**Maximum atomic spin moment and maximum gap near the Fermi level for point defects in crystals that contain oxygen**

Listed below are 12 point defects in crystals that contain oxygen. For each, the maximum atomic spin moment and maximum gap near the Fermi level were calculated with HSE06, using VASP 6.6.1. A prior relaxation with PBE provided the structures for these calculations.

```
crystal    crystal structure                                            defect  max. spin moment of an atom (μB)  max. gap near the Fermi level (eV)
ZrTiPb2O6               P4mm                                           16.7% P                             0.322                                0.68
ScNbPb2O6               Amm2                                           16.7% N                             0.557                                1.63
MgZn3O4                 P3m1                      Mg vacancy, cell of 31 atoms                             0.469                                1.86
Zr2HfSiO8               Cmm2        Zr vacancy (site 2 of 2), cell of 23 atoms                             0.742                                2.06
TiO2                    Pnnm  12.5% H, −1.5% biaxial strain in the (100) plane                             0.455                                2.16
PbTiO3                  P4mm                                            25% Ta                             0.717                                2.34
Si2N2O                Cmc2_1                        Ge-doped, cell of 40 atoms                             0.380                                2.70
TiSiO4                I4_1md                                             25% V                             1.015                                2.95
Zn2SiO4                I-42d                         B-doped, cell of 28 atoms                             0.206                                3.34
HfO2                  P2_1/c                  F interstitial, cell of 25 atoms                             0.603                                3.40
HfZn2O4               spinel                         Y-doped, cell of 28 atoms                             0.130                                3.48
Hf3GeO8                P-43m                      Hf vacancy, cell of 23 atoms                             0.667                                3.93
```

The Hf vacancy in Hf3GeO8 has the largest maximum gap near the Fermi level, with 3.93 eV. ZrTiPb2O6 with 16.7% P has the smallest, with 0.68 eV. These data show no clear dependence of the maximum gap near the Fermi level on the maximum atomic spin moment. A mean maximum gap near the Fermi level of 1.55 eV holds for the 3 crystals that contain lead. The remaining crystals give a mean of 2.88 eV.